For 12 crystals that contain gallium, minimum direct gap and effective electron mass were calculated with PBE using SIESTA. The results are given below. All structures were first relaxed with PBEsol and then used as input. The mean atomic mass follows directly from the composition and is not a calculation result.

| crystal | minimum direct gap (eV) | mean atomic mass (u) | electron mass (mₑ) |
|---|---|---|---|
| GaAlSb2 (Cm) | 0.8 | 85.1 | 0.129 |
| AlGa2As3 (I-4m2) | 0.9 | 65.2 | 0.061 |
| Al2GaIn4P7 (R3m) | 1.0 | 57.1 | 0.137 |
| Y2AlGaP4 (Cm) | 1.1 | 49.8 | 0.189 |
| Ga2S3 (R-3c) | 0.7 | 47.1 | 0.075 |
| Sc2Ga5InN8 (P-42m) | 2.2 | 41.6 | 0.243 |
| Sc4GaN5 (C2/m) | 1.3 | 32.0 | 0.296 |
| ScAl4Ga3N8 (Pm) | 3.2 | 29.6 | 0.267 |
| Al6GaInN8 (C2/m) | 3.1 | 28.7 | 0.362 |
| Sc2AlGaO6 (Cm) | 2.9 | 28.3 | 0.590 |
| Mg3AlGaO6 (R3m) | 3.1 | 24.1 | 0.335 |
| Li2AlGaO4 (C2/m) | 5.0 | 21.8 | 0.465 |

Of all entries, Li2AlGaO4 shows the largest minimum direct gap (5.0 eV) and Ga2S3 the smallest (0.7 eV). Where the mean atomic mass is higher, the minimum direct gap is usually smaller. The tendency does not hold for AlGa2As3 compared with Ga2S3. With mean atomic mass values of 65.2 u and 47.1 u, their minimum direct gaps are 0.9 eV and 0.7 eV, so the minimum direct gap of AlGa2As3 is larger. Averaged over the 3 entries that contain oxygen, the minimum direct gap is 3.7 eV, compared with 1.6 eV for the rest.